Here we look at 11 crystals that contain cobalt. Their density, density of states near the Fermi level and mean nearest-neighbour distance were calculated in Quantum ESPRESSO with PBEsol, and the table below shows the results.

\begin{tabular}{lrrr}
\hline
crystal & density (g/cm³) & DOS within 0.2 eV of the Fermi level (states/eV per atom) & mean nearest-neighbour distance (Å) \\
\hline
Nb2AlCoS2 (Pm) & 6.28 & 0.4 & 2.31 \\
HfCoNi2Si4 (Pm) & 7.54 & 0.5 & 2.32 \\
Co2NiRu3 (P-3m1) & 11.07 & 1.3 & 2.41 \\
TiAl2CoNi2 (Amm2) & 6.29 & 0.6 & 2.42 \\
CoCu (Pmmn) & 9.38 & 0.9 & 2.42 \\
Ti2Co (antifluorite) & 5.48 & 1.0 & 2.48 \\
CoSb2 (Pnnm) & 8.53 & 0.3 & 2.52 \\
AlCoPt2 (R3m) & 14.54 & 1.0 & 2.52 \\
Co2Rh2Ru (I4/mmm) & 11.41 & 1.1 & 2.53 \\
Fe2CoNi2Pt3 (Pmmm) & 14.42 & 0.6 & 2.56 \\
CoPb (P6/mmm) & 12.41 & 0.8 & 2.65 \\
\hline
\end{tabular}

Crystals with a larger mean nearest-neighbour distance tend to have a higher density as well. Not every pair follows the trend. Compare Ti2Co and HfCoNi2Si4: the mean nearest-neighbour distance is 2.48 Å for Ti2Co and 2.32 Å for HfCoNi2Si4, while the density is 5.48 g/cm³ and 7.54 g/cm³, so here the density is lower for the crystal whose mean nearest-neighbour distance is larger. As for the density, the two ends of the range are marked by AlCoPt2 with 14.54 g/cm³ and by Ti2Co with 5.48 g/cm³. With mean nearest-neighbour distances of 2.41 Å and 2.42 Å, Co2NiRu3 and TiAl2CoNi2 are practically alike in this respect, but their densities of 11.07 g/cm³ and 6.29 g/cm³ are clearly apart.